Results for crystals that contain tungsten: density and minimum direct gap

This table records the density and minimum direct gap obtained for 8 crystals that contain tungsten. All values were calculated with r2SCAN in the unnamed plane-wave code.

<table>
<tr><th>crystal</th><th>density (g/cm³)</th><th>minimum direct gap (eV)</th></tr>
<tr><td>WO3 (P2_1/c)</td><td>7.1</td><td>2.1</td></tr>
<tr><td>MgCd2WO6 (I4/m)</td><td>7.7</td><td>2.4</td></tr>
<tr><td>WMoO6 (P42_12)</td><td>5.7</td><td>0.8</td></tr>
<tr><td>WTeO6 (Pmma)</td><td>6.3</td><td>0.8</td></tr>
<tr><td>TiWO4 (P-42_1m)</td><td>7.5</td><td>0.6</td></tr>
<tr><td>WSi3O8 (Immm)</td><td>6.3</td><td>0.3</td></tr>
<tr><td>WMo2O9 (P-3m1)</td><td>5.3</td><td>0.6</td></tr>
<tr><td>RbNbWO6 (Imma)</td><td>5.5</td><td>3.4</td></tr>
</table>

In these results, density and minimum direct gap did not appear to be related in any clear way. At 7.7 g/cm³, MgCd2WO6 showed the highest density of the table. WMo2O9 showed the lowest density, at 5.3 g/cm³.